The table lists the minimum direct gap and surface energy of 13 films with (100) faces, calculated with r2SCAN in VASP 6.6.1.

```
crystal          crystal structure    film  minimum direct gap (eV)  surface energy (J/m²)
In5Sb2P3(100)                 Imm2   8.6 Å                    1.361                   0.54
K2S3(100)                   Cmc2_1   3.6 Å                    2.321                   0.32
HfGeO4(100)                   Cmmm  12.9 Å                    1.746                   1.11
CdAg2SiTe4(100)              I-42m   6.3 Å                    1.788                   0.22
ThSbTe(100)                 P4/nmm   8.8 Å                    0.611                   0.68
ThAgPO(100)                 P4/nmm   4.0 Å                    0.468                   1.17
CsCSN(100)                    Pnma  15.9 Å                    4.846                   0.13
YSc2InN4(100)               I4/mmm   9.3 Å                    1.382                   1.06
ThGeO4(100)               I4_1/amd  10.9 Å                    4.363                   0.86
GaIn4As5(100)                  I-4  14.2 Å                    1.029                   0.89
GaAlN2(100)                 Pca2_1  13.6 Å                    2.736                   2.16
SnO2(100)                     Pbcn   7.1 Å                    1.946                   1.92
Al2PN(100)                   P-4m2   8.9 Å                    1.599                   1.06
```

The surface energy ranges from 0.13 J/m² for CsCSN(100) to 2.16 J/m² for GaAlN2(100). Sorting by surface energy does not bring the minimum direct gap into any recognisable order for this set.